# Comparison of tantalum vacancies by maximum shift of a host atom, density of states near the Fermi level and outward shift of the neighbours

The table lists the maximum shift of a host atom, density of states near the Fermi level and outward shift of the neighbours of 9 tantalum vacancies, calculated with r2SCAN in the unnamed code.

| crystal | crystal structure | defect | max. shift of a host atom (Å) | DOS within 0.4 eV of the Fermi level (states/eV per atom) | mean outward shift of neighbours (Å) |
|---|---|---|---|---|---|
| TaNb2SiC4 | P3m1 | Ta vacancy, cell of 31 atoms | 0.125 | 0.372 | 0.086 |
| TiTaC | Imma | Ta vacancy, cell of 23 atoms | 0.152 | 0.567 | 0.023 |
| Ta3WMo2 | Amm2 | Ta vacancy (next to 2 Mo, 4 Ta and 2 W), cell of 35 atoms | 0.107 | 0.717 | −0.074 |
| TiTaRu2 | P4/mmm | Ta vacancy, cell of 31 atoms | 0.109 | 0.412 | −0.008 |
| TaCo3 | Cu3Au type | Ta vacancy, cell of 31 atoms | 0.110 | 0.617 | −0.110 |
| Ta5Si3 | P6_3/mcm | Ta vacancy (8-fold site), cell of 31 atoms | 0.115 | 0.605 | −0.093 |
| Ta4N5 | I4/m | Ta vacancy, cell of 35 atoms | 0.233 | 0.155 | 0.051 |
| TaSn2 | I4/mcm | Ta vacancy, cell of 23 atoms | 0.084 | 0.566 | 0.004 |
| Ta2Ag | Cmmm | Ta vacancy (14-fold site), cell of 35 atoms | 0.270 | 0.849 | −0.053 |

Among these crystals, the density of states near the Fermi level is highest for the Ta vacancy in Ta2Ag (0.849 states/eV per atom) and lowest for the Ta vacancy in Ta4N5 (0.155 states/eV per atom). The outward shift of the neighbours broadly decreases as the density of states near the Fermi level increases across the table. One departure from this trend concerns the Ta vacancy in TiTaC and the Ta vacancy in TiTaRu2. Although the density of states near the Fermi level of the Ta vacancy in TiTaC is higher (0.567 states/eV per atom versus 0.412 states/eV per atom), its outward shift of the neighbours is larger (0.023 Å versus −0.008 Å). Comparing the Ta vacancy in Ta2Ag with the Ta vacancy in TaCo3 gives a further deviation, since the Ta vacancy in Ta2Ag combines the higher density of states near the Fermi level (0.849 states/eV per atom, against 0.617 states/eV per atom for the Ta vacancy in TaCo3) with the larger outward shift of the neighbours (−0.053 Å, against −0.110 Å).